### Table of c-axis product of resistivity and mean free path and basal-plane phonon-limited resistivity at 300 K for crystals that contain aluminium

Calculations with r2SCAN in the unnamed plane-wave code gave the c-axis product of resistivity and mean free path and basal-plane phonon-limited resistivity at 300 K of 9 crystals that contain aluminium, which are listed in the table.

```
crystal   structure  c-axis product of resistivity and mean free path (×10⁻¹⁶ Ω m²)  basal-plane phonon-limited resistivity at 300 K (μΩ cm)
AlCo      CsCl type                                                           19.33                                                        3
AlCu3        P4/mmm                                                            7.36                                                        4
AlGaCo2      P4/mmm                                                           20.88                                                        5
AlAg5         P-62m                                                            9.14                                                        5
Al2CuRu      P4/mmm                                                           12.80                                                        8
AlRh      NiAs type                                                            5.72                                                       11
TiTaAl2      P4/mmm                                                           11.65                                                       14
TiNbAl2      I4/mmm                                                           11.00                                                       21
Hf2Al3Pd       R-3m                                                           11.70                                                       33
```

The c-axis product of resistivity and mean free path and the basal-plane phonon-limited resistivity at 300 K showed no clear relation in this table. The c-axis product of resistivity and mean free path ranged from 5.72 ×10⁻¹⁶ Ω m² for AlRh to 20.88 ×10⁻¹⁶ Ω m² for AlGaCo2.